## Table of distance to the site's neighbours and change in volume per atom: copper-doped crystals

This table collects 10 copper-doped crystals. Their distance to the site's neighbours and change in volume per atom were calculated with CP2K 2026.2 at the PBE level.

```
crystal	crystal structure	defect	mean distance to neighbours (Å)	change in volume (%)
Ca2LiMg	Heusler	Cu-doped, cell of 32 atoms	3.29	-1.9
Mg	fcc	Cu-doped, cell of 27 atoms	3.14	-2.4
Ca2AsCl	P3m1	Cu-doped, +1.5% biaxial strain in the (0001) plane, cell of 36 atoms	2.78	0.7
LuNiSb	half-Heusler	Cu-doped, cell of 24 atoms	2.77	0.6
RuSb2	Pnnm	Cu-doped, −2.4% biaxial strain in the (001) plane, cell of 24 atoms	2.67	2.2
AgInTe2	R3m	Cu-doped, cell of 28 atoms	2.63	-1.8
LiHgP	R3m	Cu-doped, +3% biaxial strain in the (111) plane, cell of 24 atoms	2.51	-2.1
K2NiAs2	C2/c	Cu-doped, cell of 30 atoms	2.50	0.4
HgCdSe2	P-4m2	Cu-doped, +0.5% biaxial strain in the (001) plane, cell of 32 atoms	2.46	-2.1
Ti4Co7Ge6	Im-3m	Cu-doped, cell of 34 atoms	2.45	1.3
```

We see no clear connection between distance to the site's neighbours and change in volume per atom across these crystals. Among the crystals in the table, Cu-doped RuSb2 has the largest change in volume per atom at 2.2 %, and Cu-doped Mg has the smallest at -2.4 %. With a distance to the site's neighbours of 2.46 Å for Cu-doped HgCdSe2 and 2.45 Å for Cu-doped Ti4Co7Ge6, the two are almost equal in distance to the site's neighbours. Their change in volume per atom values, -2.1 % and 1.3 %, are not.